Here are the volume per atom, product of resistivity and mean free path and Drude plasma energy I calculated for 13 crystals that contain germanium, using r2SCAN as implemented in the unnamed plane-wave code.

| crystal | structure | volume per atom (Å³) | resistivity × mean free path (×10⁻¹⁶ Ω m²) | Drude plasma energy (eV) |
|---|---|---|---|---|
| LaGe2 | I4_1/amd | 24.11 | 18.54 | 4.27 |
| TiMoGe | P3m1 | 16.54 | 18.76 | 3.21 |
| W2SiGe | P-6m2 | 15.33 | 19.50 | 3.72 |
| TaNbGe2 | P-6m2 | 21.88 | 11.40 | 4.51 |
| PtGe | wurtzite | 18.08 | 15.03 | 4.98 |
| Ta2Si3Ge | Amm2 | 14.90 | 13.14 | 5.78 |
| LaCd2Ge2 | P-3m1 | 25.04 | 16.12 | 4.58 |
| MoSiGe | Fdd2 | 14.21 | 52.19 | 1.88 |
| LaAu2Ge2 | I4/mmm | 20.94 | 17.48 | 4.93 |
| NaMgGe | P4/nmm | 23.63 | 19.07 | 3.88 |
| TaWSi2Ge2 | P4/mmm | 14.70 | 22.90 | 3.94 |
| La2SiGe | Amm2 | 26.50 | 18.51 | 3.14 |
| TiNbSi2Ge2 | F222 | 15.13 | 20.89 | 4.22 |

The product of resistivity and mean free path and the Drude plasma energy broadly run against each other here, so that a larger product of resistivity and mean free path usually comes with a lower Drude plasma energy. An example that does not follow the pattern is TiNbSi2Ge2, whose product of resistivity and mean free path of 20.89 ×10⁻¹⁶ Ω m² exceeds the 18.51 ×10⁻¹⁶ Ω m² of La2SiGe, while the Drude plasma energy of TiNbSi2Ge2 (4.22 eV) is higher than that of La2SiGe (3.14 eV).